Results for crystals that contain zirconium: mean nearest-neighbour distance and density

Listed in the table are the mean nearest-neighbour distance and density of 8 crystals that contain zirconium, computed with MACE-MPA-0 using the MACE code.

```
crystal              mean nearest-neighbour distance (Å)  density (g/cm³)
ZrGe3O8 (I-42m)                                    1.845              5.8
Zr2HfTiO8 (P-1)                                    2.033              5.9
BaSrZrTiO6 (P4_2/m)                                2.174              5.5
Zr2Ti2NbN5 (Immm)                                  2.186              6.6
ZrHfMo2C4 (C2/m)                                   2.191              9.2
ZrNbN2 (P-6m2)                                     2.241              7.7
ZrNb3C4 (Cmmm)                                     2.260              7.4
Zr3Zn (P6_3/mmc)                                   2.972              6.8
```

The mean nearest-neighbour distance ranges from 1.845 Å for ZrGe3O8 up to 2.972 Å for Zr3Zn. The density follows the mean nearest-neighbour distance fairly well here. In most pairs of crystals, the one with the larger mean nearest-neighbour distance also has the higher density.

Not every pair follows this pattern. Compare Zr3Zn and ZrHfMo2C4: Zr3Zn has the larger mean nearest-neighbour distance, 2.972 Å to 2.191 Å, and still its density, 6.8 g/cm³, is lower than the 9.2 g/cm³ of ZrHfMo2C4. Compare Zr2Ti2NbN5 and ZrHfMo2C4. Their mean nearest-neighbour distance is very similar, 2.186 Å against 2.191 Å, while the density is 6.6 g/cm³ for Zr2Ti2NbN5 and 9.2 g/cm³ for ZrHfMo2C4.

It should be kept in mind that these calculations cannot show whether each crystal can be made. Some exist only on paper.